# Point defects in crystals that contain oxygen: maximum atomic orbital moment and maximum atomic spin moment

This table summarizes calculated values of maximum atomic orbital moment and maximum atomic spin moment for 17 point defects in crystals that contain oxygen. Each value comes from PBEsol+SOC, as implemented in VASP. All calculations start from crystal structures that were first relaxed with r2SCAN.

\begin{tabular}{lrrrr}
\hline
crystal & crystal structure & defect & max. orbital moment of an atom (μB) & max. spin moment of an atom (μB) \\
\hline
BaRuO3 & P6\_3mc & 25\% Fe & 0.155 & 1.504 \\
LiNbO3 & R-3 & Ru-doped, cell of 40 atoms & 0.034 & 1.835 \\
MgGeO3 & R-3 & Cu-doped, cell of 40 atoms & 0.089 & 0.615 \\
Ga4CdO7 & C2/c & Hg-doped, cell of 24 atoms & 0.035 & 0.342 \\
BaY2O4 & spinel & Ba vacancy, cell of 27 atoms & 0.009 & 0.360 \\
Li2O & Pnma & 12.5\% P & 0.003 & 0.295 \\
BeO & wurtzite & middle pair of P dopants, cell of 32 atoms & 0.001 & 0.326 \\
SnO2 & rutile & 6.25\% As & 0.006 & 0.341 \\
ZrO2 & Pca2\_1 & 25\% Cd & 0.007 & 0.446 \\
LaY2Sc3O9 & Cm & Ca-doped, cell of 30 atoms & 0.003 & 0.392 \\
BiVO4 & I4\_1/a & Zr-doped, cell of 24 atoms & 0.011 & 0.675 \\
YTaO4 & P2/c & Ru-doped, cell of 24 atoms & 0.046 & 1.851 \\
Ca2Nb2O7 & Fd-3m & Na-doped, cell of 44 atoms & 0.010 & 0.306 \\
Mn3WO6 & R-3 & Ta-doped, cell of 40 atoms & 0.037 & 4.342 \\
Al2O3 & R-3c & Ni-doped, cell of 70 atoms & 0.050 & 0.745 \\
YVO4 & I4\_1/a & W-doped, cell of 24 atoms & 0.001 & 0.359 \\
SiO2 & P4\_12\_12 & Cd-doped, cell of 24 atoms & 0.017 & 0.401 \\
\hline
\end{tabular}

Crystals with a larger maximum atomic orbital moment tend to have a larger maximum atomic spin moment as well. Among the departures from this tendency is Hg-doped Ga4CdO7. Its maximum atomic orbital moment of 0.035 μB exceeds the 0.007 μB of ZrO2 with 25% Cd, whereas its maximum atomic spin moment (0.342 μB) is smaller than the 0.446 μB found for ZrO2 with 25% Cd.